## Values of maximum gap near the Fermi level, maximum shift of a host atom and defect formation energy in point defects in crystals that contain germanium

The table lists the maximum gap near the Fermi level, maximum shift of a host atom and defect formation energy of 13 point defects in crystals that contain germanium, calculated with PBEsol in VASP.

```json
[
  {"crystal": "Mg2GeSnO6", "crystal structure": "R3", "defect": "Ge-on-Mg antisite (site 1 of 2), cell of 40 atoms", "max. gap near the Fermi level (eV)": 1.8, "max. shift of a host atom (Å)": 0.190, "defect formation energy (eV)": 4.81},
  {"crystal": "SiGe2", "crystal structure": "Imm2", "defect": "Si-on-Ge antisite (next to 4 Ge), cell of 30 atoms", "max. gap near the Fermi level (eV)": 0.5, "max. shift of a host atom (Å)": 0.045, "defect formation energy (eV)": 0.00},
  {"crystal": "MgGeO3", "crystal structure": "R-3", "defect": "Ge vacancy, cell of 39 atoms", "max. gap near the Fermi level (eV)": 3.2, "max. shift of a host atom (Å)": 0.303, "defect formation energy (eV)": 11.32},
  {"crystal": "Ge3Sn3N8", "crystal structure": "P-6", "defect": "Li interstitial, cell of 29 atoms", "max. gap near the Fermi level (eV)": 0.5, "max. shift of a host atom (Å)": 0.230, "defect formation energy (eV)": -0.50},
  {"crystal": "Hf2SiGeO8", "crystal structure": "I-4", "defect": "Li interstitial, cell of 25 atoms", "max. gap near the Fermi level (eV)": 3.7, "max. shift of a host atom (Å)": 0.251, "defect formation energy (eV)": 1.61},
  {"crystal": "In2SiGeO7", "crystal structure": "Cm", "defect": "Si-on-In antisite, cell of 33 atoms", "max. gap near the Fermi level (eV)": 2.1, "max. shift of a host atom (Å)": 0.937, "defect formation energy (eV)": -0.81},
  {"crystal": "Si2GeSn3N8", "crystal structure": "Pm", "defect": "Si-on-Sn antisite (site 2 of 3), cell of 28 atoms", "max. gap near the Fermi level (eV)": 1.4, "max. shift of a host atom (Å)": 0.290, "defect formation energy (eV)": -2.71},
  {"crystal": "Li2GePbS4", "crystal structure": "I-42m", "defect": "Li vacancy, cell of 31 atoms", "max. gap near the Fermi level (eV)": 2.1, "max. shift of a host atom (Å)": 0.170, "defect formation energy (eV)": 3.31},
  {"crystal": "Si2Ge3SnN8", "crystal structure": "C2", "defect": "Sn interstitial, cell of 29 atoms", "max. gap near the Fermi level (eV)": 0.2, "max. shift of a host atom (Å)": 1.322, "defect formation energy (eV)": 7.03},
  {"crystal": "Ge2SnN4", "crystal structure": "Imma", "defect": "Ge-on-Sn antisite, cell of 28 atoms", "max. gap near the Fermi level (eV)": 0.8, "max. shift of a host atom (Å)": 0.113, "defect formation energy (eV)": -0.77},
  {"crystal": "Ge2SiN4", "crystal structure": "Cc", "defect": "Ge vacancy (site 2 of 2), cell of 27 atoms", "max. gap near the Fermi level (eV)": 1.9, "max. shift of a host atom (Å)": 0.166, "defect formation energy (eV)": 8.35},
  {"crystal": "GeTe", "crystal structure": "R3m", "defect": "Te vacancy, cell of 31 atoms", "max. gap near the Fermi level (eV)": 0.2, "max. shift of a host atom (Å)": 0.715, "defect formation energy (eV)": 2.16},
  {"crystal": "ZnGeP2", "crystal structure": "I-42d", "defect": "Zn-on-Ge antisite, cell of 32 atoms", "max. gap near the Fermi level (eV)": 1.0, "max. shift of a host atom (Å)": 0.065, "defect formation energy (eV)": 1.05}
]
```

The maximum shift of a host atom ranges from 0.045 Å for the Si-on-Ge antisite in SiGe2 to 1.322 Å for the Sn interstitial in Si2Ge3SnN8. Across the table, the defect formation energy and the maximum shift of a host atom vary without a recognizable connection. The defects are neutral, and their energies refer to atoms exchanged with the pure elements.